### Calculated values of mean nearest-neighbour distance, density and minimum direct gap for crystals of four elements

The table collects the calculated mean nearest-neighbour distance, density and minimum direct gap of 8 crystals of four elements, obtained with LAK as implemented in VASP. No calculation is required for the mean atomic mass, which is determined by the formula.

| crystal | mean nearest-neighbour distance (Å) | density (g/cm³) | mean atomic mass (u) | minimum direct gap (eV) |
|---|---|---|---|---|
| Hf2SiSnO8 (I-4m2) | 1.840 | 7.264 | 52.6 | 4.3 |
| Ba2YNbO6 (Fm-3m) | 2.252 | 5.844 | 55.2 | 3.5 |
| TiSnPb2O6 (Pmm2) | 2.075 | 8.236 | 67.7 | 2.9 |
| Li2GeTeO6 (R3) | 1.912 | 5.405 | 31.0 | 2.9 |
| Na2TaNbO6 (Pmm2) | 2.034 | 5.378 | 41.6 | 2.8 |
| Ti2SnPb3O9 (Pm) | 2.040 | 8.050 | 65.3 | 2.7 |
| YScGaN3 (P3m1) | 2.268 | 5.634 | 40.9 | 2.4 |
| YScAlN3 (P3m1) | 2.234 | 4.826 | 33.8 | 2.2 |

The highest density in the table is found for TiSnPb2O6 (8.236 g/cm³), and the lowest density for YScAlN3 (4.826 g/cm³). Crystals with a higher mean atomic mass tend to have a higher density as well. The tendency does not hold for Ba2YNbO6 and Hf2SiSnO8. With a mean atomic mass of 55.2 u, Ba2YNbO6 exceeds Hf2SiSnO8 (52.6 u), but its density, 5.844 g/cm³, is lower than that of Hf2SiSnO8, 7.264 g/cm³. The lower density of Ba2YNbO6 cannot be attributed to lighter atoms, since its atoms are heavier than those of Hf2SiSnO8. It arises instead from a larger volume per atom, 15.698 Å³ against 12.036 Å³. The 3 crystals that contain tin have a mean density of 7.850 g/cm³, compared with 5.417 g/cm³ for the remaining crystals.